# Crystals of space group I-4m2 that contain silicon, with computed volume per atom and density of states near the Fermi level

The table below lists the volume per atom and density of states near the Fermi level of 8 crystals of space group I-4m2 that contain silicon, as calculated with PBEsol in SIESTA 5.4.2. The mean atomic mass is not a result of the calculations but follows directly from the chemical formula.

| crystal | volume per atom (Å³) | DOS within 0.2 eV of the Fermi level (states/eV per atom) | mean atomic mass (u) |
|---|---|---|---|
| SiGe | 16.95 | 0.36 | 50.4 |
| LaMnRuSi2 | 17.11 | 0.43 | 70.2 |
| Si3GeC2 | 13.32 | 0.20 | 30.2 |
| GaSi | 16.74 | 0.45 | 48.9 |
| InSi | 20.97 | 0.49 | 71.5 |
| TaSi | 16.47 | 0.50 | 104.5 |
| SiPb | 24.00 | 0.48 | 117.6 |
| TaSi2C3 | 11.68 | 0.35 | 45.5 |

The density of states near the Fermi level and the mean atomic mass are seen to rise together in most cases, so that crystals with a higher density of states near the Fermi level tend to show a higher mean atomic mass. The trend does not hold for GaSi and SiGe: although GaSi has the higher density of states near the Fermi level of the two (0.45 states/eV per atom against 0.36 states/eV per atom), its mean atomic mass of 48.9 u is lower than the 50.4 u of SiGe. Of the crystals listed, TaSi has the highest density of states near the Fermi level (0.50 states/eV per atom), while Si3GeC2 has the lowest density of states near the Fermi level (0.20 states/eV per atom).